## Point defects in crystals that contain cobalt: substitution energy, maximum atomic spin moment and distance to the site's neighbours

Below are the substitution energy, maximum atomic spin moment and distance to the site's neighbours of 9 point defects in crystals that contain cobalt. All values were calculated at the PBEsol level with VASP.

| crystal | crystal structure | defect | substitution energy (eV) | max. spin moment of an atom (μB) | mean distance to neighbours (Å) |
|---|---|---|---|---|---|
| Co3Ru | P6_3/mmc | Fe-doped, cell of 24 atoms | -0.35 | 2.522 | 2.476 |
| VCoSb | half-Heusler | Ta-doped, cell of 24 atoms | -0.14 | 1.469 | 2.470 |
| CoNiO2 | R-3m | Fe-doped, cell of 28 atoms | -0.10 | 1.265 | 1.890 |
| LaCoCuSi2 | I-4m2 | Zn-doped, cell of 25 atoms | -0.07 | 0.434 | 2.495 |
| CoH4Cl2O2 | C2/m | Ni-doped, cell of 36 atoms | -0.07 | 2.521 | 1.985 |
| AlCo2Ni | I4/mmm | Pd-doped, cell of 32 atoms | 0.14 | 1.148 | 2.551 |
| TiNbAl3Co3 | R-3m | Mn-doped, cell of 32 atoms | 0.34 | 2.230 | 2.678 |
| AlCo | WC type | Fe-doped, cell of 36 atoms | 0.36 | 1.122 | 2.576 |
| Co | hcp | Au-doped, cell of 36 atoms | 0.88 | 1.621 | 2.526 |

At the upper end of the distance to the site's neighbours values is Mn-doped TiNbAl3Co3 with 2.678 Å. At the lower end is Fe-doped CoNiO2 with 1.890 Å. Crystals with a higher substitution energy tend to have a larger distance to the site's neighbours as well, although the trend is not strict. This does not hold for Fe-doped CoNiO2 and Fe-doped Co3Ru. Although the substitution energy of Fe-doped CoNiO2 is higher (-0.10 eV compared with -0.35 eV), its distance to the site's neighbours is smaller (1.890 Å compared with 2.476 Å). The 3 crystals that contain aluminium have a mean distance to the site's neighbours of 2.602 Å, against 2.307 Å for the others. The defects are neutral, and their energies refer to atoms exchanged with the pure elements.